This table gathers calculated values of the ionisation energy, electron affinity and minimum direct gap for 19 films with (100) faces. All of them come from SCAN calculations run in VASP 6.6.1. A prior relaxation with PBE provided the crystal structures on which these calculations are based.

```
crystal            crystal structure                     film  ionisation energy (eV)  electron affinity (eV)  minimum direct gap (eV)
SnPbSe2(100)                  P4/nmm                    6.5 Å                     4.7                    4.08                      1.1
In3SbAsP(100)                      –   9 Å, As at the surface                     4.8                    4.15                      0.7
AlGa2Sb2As(100)                 Imm2                    8.6 Å                     4.9                    4.26                      0.6
Sc2GeTe4(100)                  I-4m2                    8.9 Å                     4.9                    4.20                      0.7
Si2Sn(100)                      C2/m          6.2 Å, H-capped                     5.0                    3.69                      1.3
Si5Ge2C(100)                     I-4                   13.2 Å                     5.0                    4.50                      0.6
GaIn4As5(100)                   Imm2                    8.6 Å                     5.1                    4.09                      1.0
Al2Ga3Sb2As3(100)              I-4m2                    4.2 Å                     5.2                    4.04                      1.1
Si5Ge(100)                      Imm2          3.9 Å, H-capped                     5.3                    2.95                      2.4
In2SeS(100)                   Pmn2_1                    6.1 Å                     5.6                    4.69                      0.9
CaMgH4(100)                   P2_1/m                   11.5 Å                     6.1                    3.08                      3.4
YTaO4(100)                     I-4m2                    8.0 Å                     6.9                    2.92                      4.4
GeSnO4(100)                   Pmn2_1                    9.3 Å                     7.0                    6.29                      0.7
ZrHfO4(100)                    I-4m2                    8.1 Å                     7.1                    2.66                      4.8
AlGa3O6(100)                       –  12 Å, Al at the surface                     7.1                    4.21                      2.9
BaBrCl(100)                   P4/nmm                    7.4 Å                     7.4                    2.16                      5.3
ZrO2(100)                   P4_2/mnm                    9.8 Å                     7.9                    3.56                      4.4
HfO2(100)                   P4_2/mnm                   12.1 Å                     8.1                    3.79                      4.4
GeO2(100)                     rutile                   20.1 Å                     8.7                    6.70                      2.0
```

In general, a larger electron affinity goes along with a smaller minimum direct gap in these crystals, with some exceptions. Not every pair fits the tendency. The electron affinity of GeO2(100) (6.70 eV) is larger than that of In3SbAsP(100) (4.15 eV), but the minimum direct gap of GeO2(100), 2.0 eV, is larger than the 0.7 eV found for In3SbAsP(100). With electron affinity values of 4.20 eV and 4.21 eV, Sc2GeTe4(100) and AlGa3O6(100) are close in this respect, but their minimum direct gap values of 0.7 eV and 2.9 eV set them clearly apart.